**The band gaps of crystals that contain tellurium from calculation**

We calculated the band gaps of 8 crystals that contain tellurium with BLYP in Quantum ESPRESSO and list the results below. Before these calculations, the geometries were relaxed with r2SCAN. The mean atomic mass is independent of the calculations, being determined by the formula.

```
crystal,band gap (eV),mean atomic mass (u)
MgTe (rock salt),0.413,76.0
Cd4Te3Se (Amm2),0.297,113.9
In4GeBi2Te (I-42m),0.000,134.7
Sn4PbTe5 (I4/mmm),0.297,132.0
AlAgTe2 (I-42d),1.176,97.5
In4GeSb2Te (I-42m),0.000,112.9
HgPb2Te3 (Immm),0.000,166.3
MgTe (wurtzite),2.580,76.0
```

The mean atomic mass broadly decreases as the band gap increases across the table. The trend does not hold for Sn4PbTe5 relative to In4GeSb2Te. The band gap is larger for Sn4PbTe5 (0.297 eV) than for In4GeSb2Te (0.000 eV), while the mean atomic mass is higher for Sn4PbTe5 (132.0 u) than for In4GeSb2Te (112.9 u).